**Computed density of states near the Fermi level, outward shift of the neighbours and defect formation energy of point defects in crystals that contain silicon**

Listed below are 6 point defects in crystals that contain silicon. For each, the density of states near the Fermi level, outward shift of the neighbours and defect formation energy were calculated with PBEsol, using CP2K.

```
crystal    crystal structure                                                       defect  DOS within 0.4 eV of the Fermi level (states/eV per atom)  mean outward shift of neighbours (Å)  defect formation energy (eV)
Si2GeC                  P3m1                           Ge-on-C antisite, cell of 36 atoms                                                        0.2                                   0.3                          -0.6
Si2Ge3C                 P3m1                           Ge-on-C antisite, cell of 54 atoms                                                        0.1                                   0.3                          -2.5
Si2GeSn                 P3m1  Sn-on-Si antisite (next to 3 Ge and 1 Si), cell of 32 atoms                                                        0.1                                   0.2                           0.2
Ni3RuSi8               Pm-3m                                 Ni vacancy, cell of 23 atoms                                                        0.3                                   0.0                           2.4
Si3Ge5Sn2                R3m                   Ge vacancy (site 5 of 5), cell of 29 atoms                                                        0.2                                  -0.5                           1.0
Si2Ge7Sn                 R3m                                 Sn vacancy, cell of 39 atoms                                                        0.2                                  -0.6                           1.5
```

A higher defect formation energy tends to go with a smaller outward shift of the neighbours. The rule does not hold for every pair. Against the trend, the outward shift of the neighbours of the Ni vacancy in Ni3RuSi8 is larger than that of the Ge vacancy in Si3Ge5Sn2, at 0.0 Å against -0.5 Å. This holds although the defect formation energy of the Ni vacancy in Ni3RuSi8 is higher, at 2.4 eV against 1.0 eV. For the 3 crystals that contain tin, the outward shift of the neighbours averages -0.3 Å. For all others it averages 0.2 Å. All defects are neutral. Their energies refer to atoms exchanged with the pure elements.